Computed band gaps for crystals of four elements

For 13 crystals of four elements I calculated band gaps with r2SCAN. The runs were done in GPAW 26.7.0, and the results are in the table. Structures were not relaxed at this level but taken from a PBE relaxation. Unlike the other columns, mean atomic mass follows from the formula and was not calculated.

| crystal | structure | mean atomic mass (u) | band gap (eV) |
|---|---|---|---|
| AlGaB2N4 | P3m1 | 21.8 | 4.1 |
| Al3InB2N6 | P3m1 | 25.1 | 1.3 |
| Al3InP2N2 | Pm | 35.7 | 0.3 |
| NaGaCuS3 | Imm2 | 42.1 | 0.0 |
| Ga3InCu4O8 | P-3m1 | 44.1 | 0.8 |
| AlGaAsN | Pmm2 | 46.4 | 0.0 |
| Ba2NbAlO6 | Fm-3m | 49.1 | 3.4 |
| YAlIn2N4 | P3m1 | 50.2 | 1.0 |
| La2YScO6 | P-3m1 | 50.8 | 2.2 |
| SrHfMoO6 | F-43m | 50.9 | 1.7 |
| CrWMo2N4 | P-3m1 | 60.5 | 0.0 |
| TiSnPb2O6 | P4mm | 67.7 | 1.6 |
| AlIn2Sb2P | P3m1 | 88.5 | 0.0 |

Knowing the mean atomic mass of a crystal here tells you little about its band gap.